Below are the bulk modulus, elastic constant C11, maximum zone-centre phonon frequency without LO shift and transverse speed of sound of 8 crystals that contain tantalum. All values come from PET-OMat-S calculations run in UPET 0.3.1.

| crystal | structure | bulk modulus (GPa) | C11 (GPa) | max. phonon at Γ, no LO shift (cm⁻¹) | transverse speed of sound (km/s) |
|---|---|---|---|---|---|
| Ta2Cu3 | I4/mmm | 163.59 | 192 | 212.95 | 1.71 |
| Ta2W4Mo | R-3m | 260.61 | 398 | 227.42 | 2.49 |
| Ta2PtW | P4/mmm | 235.74 | 339 | 182.66 | 2.07 |
| TaAl10Cu | R-3 | 91.50 | 131 | 356.55 | 2.70 |
| TaRuN2 | P-3m1 | 278.96 | 350 | 569.60 | 2.83 |
| TaW2Mo | F-43m | 259.60 | 420 | 221.19 | 2.55 |
| Hf3TaC4 | R-3m | 248.77 | 487 | 696.08 | 3.75 |
| TaCo6W | P-6m2 | 242.55 | 423 | 289.15 | 3.13 |

The maximum zone-centre phonon frequency without LO shift is highest for Hf3TaC4 (696.08 cm⁻¹) and lowest for Ta2PtW (182.66 cm⁻¹). As a rule of thumb for this table, the higher the maximum zone-centre phonon frequency without LO shift, the higher the transverse speed of sound, although the trend is not strict.

One exception is Ta2Cu3 compared with Ta2PtW: Ta2Cu3 has the higher maximum zone-centre phonon frequency without LO shift of the two (212.95 cm⁻¹ against 182.66 cm⁻¹), yet its transverse speed of sound is lower (1.71 km/s against 2.07 km/s). The mean maximum zone-centre phonon frequency without LO shift is 230.10 cm⁻¹ for the group of 4 crystals that contain tungsten, against 458.80 cm⁻¹ outside that group.